**Computed elastic constant C33, longitudinal speed of sound and electron mean free path at 300 K for a set of crystals of space group P4/mmm that contain molybdenum**

For 11 crystals of space group P4/mmm that contain molybdenum, the table gives the elastic constant C33, longitudinal speed of sound and electron mean free path at 300 K as calculated with PBEsol. The calculations were run in the unnamed plane-wave code.

```
crystal   C33 (GPa)  longitudinal speed of sound (km/s)  electron mean free path at 300 K (nm)
AlRh2Mo         364                                 6.7                                  20.42
TaW2Mo3         503                                 5.6                                  19.09
TaMo2           446                                 5.6                                  18.53
TaNbMo2         415                                 5.5                                  15.86
TaNb2Mo3        418                                 5.7                                  15.67
NbMo5           468                                 6.4                                  14.71
NbVMo2          401                                 6.2                                  13.44
Ta2VMo3         412                                 5.3                                  13.39
Ta5Mo3          361                                 4.7                                   8.75
Al2PtMo         203                                 5.3                                   6.72
Ti3Rh2Mo        340                                 5.8                                   5.42
```

At 20.42 nm, the electron mean free path at 300 K of AlRh2Mo is the longest in this set, while Ti3Rh2Mo has the shortest electron mean free path at 300 K, 5.42 nm. As a general tendency, the elastic constant C33 and the electron mean free path at 300 K rise together: crystals whose elastic constant C33 is higher usually have a longer electron mean free path at 300 K. One exception is NbMo5 compared with AlRh2Mo: its elastic constant C33 is higher, 468 GPa against 364 GPa, but its electron mean free path at 300 K of 14.71 nm is shorter than the 20.42 nm of AlRh2Mo.